### Calculated ionisation energy, effective electron mass and layer spacing of sheets that contain phosphorus

This table lists 6 sheets that contain phosphorus with their ionisation energy, effective electron mass and layer spacing. All values were calculated with r2SCAN+D3(BJ) in VASP 6.6.1.

```
crystal    ionisation energy (eV)  electron mass (mₑ)  layer spacing (Å)
ScAgP2S6                      6.4                 2.9               6.46
ZnPS3                         6.3                 0.3               6.47
SiP2                          5.7                 0.3               7.21
AgSbP2Se6                     5.5                 0.5               6.79
GeP                           5.4                 0.3               6.66
AsPTe3                        4.6                 0.1               7.26
```

Of all entries, ScAgP2S6 has the largest effective electron mass (2.9 mₑ) and AsPTe3 the smallest (0.1 mₑ). A larger effective electron mass usually comes with a smaller layer spacing in this table, with some exceptions. Not every pair follows this. AgSbP2Se6 has a larger effective electron mass than ZnPS3, 0.5 mₑ against 0.3 mₑ, yet its layer spacing is larger: 6.79 Å against 6.47 Å.